# Table: maximum gap near the Fermi level and substitution energy for point defects in crystals that contain copper

The following table gives the maximum gap near the Fermi level and substitution energy of 16 point defects in crystals that contain copper. Every value in it was calculated with r2SCAN in VASP 6.6.1.

| crystal | crystal structure | defect | max. gap near the Fermi level (eV) | substitution energy (eV) |
|---|---|---|---|---|
| InCuTe2 | I-42d | Ga-doped, cell of 32 atoms | 0.5 | 0.2 |
| CdCu2SiS4 | Pmn2_1 | Se-doped, cell of 32 atoms | 1.4 | 0.4 |
| TaCu3Te4 | P-43m | Bi-doped, cell of 32 atoms | 1.1 | 1.9 |
| Al3CuAs2Se2 | P-4m2 | P-doped, cell of 32 atoms | 1.3 | -0.2 |
| Al3CuP2Se2 | P-4m2 | S-doped, cell of 32 atoms | 0.9 | 0.7 |
| Cu2ZnSnS4 | I-4 | Ga-doped, cell of 40 atoms | 0.4 | 1.3 |
| Cu2ZnSnSe4 | I-4 | Ru-doped, cell of 32 atoms | 0.4 | 1.5 |
| GaCuSiSe4 | I-4 | Zn-doped, cell of 35 atoms | 2.0 | 0.6 |
| InCuSe2 | I-42d | Na-doped, cell of 32 atoms | 0.2 | 0.3 |
| MgCu2GeTe4 | I-42m | Ag-doped, cell of 40 atoms | 0.4 | 0.1 |
| AlCuSe2 | I-42d | Te-doped, cell of 32 atoms | 1.5 | 0.8 |
| Cu2HgSiTe4 | I-42m | B-doped, cell of 32 atoms | 0.3 | 1.1 |
| GaCuSiO4 | Cc | Pb-doped, cell of 42 atoms | 0.8 | 0.4 |
| CdCu2SiTe4 | I-42m | Se-doped, cell of 32 atoms | 0.7 | -0.3 |
| In4CuAg3Te8 | P-4 | Tl-doped, cell of 32 atoms | 0.3 | 0.8 |
| ZnCu2SiTe4 | I-42m | Hg-doped, cell of 32 atoms | 0.4 | 0.7 |

At one end of the range in substitution energy stands Bi-doped TaCu3Te4 with 1.9 eV, at the other Se-doped CdCu2SiTe4 with -0.3 eV. In this set, the substitution energy and the maximum gap near the Fermi level appear to vary independently of each other. The 3 crystals that contain zinc have a mean substitution energy of 1.2 eV, the others one of 0.5 eV.

I treat all defects as neutral, with energies referred to atoms exchanged with the pure elements.